### Crystals that contain fluorine compared by maximum atomic spin moment and band gap

Here are 8 crystals that contain fluorine, with their maximum atomic spin moment and band gap as calculated with LDA using CP2K.

| crystal | structure | max. spin moment of an atom (μB) | band gap (eV) |
|---|---|---|---|
| FeF3 | ReO3 type | 4.1 | 0.0 |
| MnInF4 | P-43m | 4.5 | 0.0 |
| AlNiF5 | Immm | 1.7 | 0.3 |
| VF2 | rutile | 3.0 | 0.4 |
| RbNiF3 | cubic perovskite | 1.5 | 1.1 |
| NiSb2F12 | P-1 | 1.7 | 1.1 |
| MnAlF5 | Immm | 4.9 | 2.3 |
| RbMnF3 | cubic perovskite | 4.7 | 2.5 |

Whatever connection there may be between maximum atomic spin moment and band gap, it does not show up in these numbers. MnAlF5 tops the list for maximum atomic spin moment with 4.9 μB, while RbNiF3 comes last with 1.5 μB. For maximum atomic spin moment, the 3 crystals that contain nickel average 1.6 μB, against 4.2 μB for the others.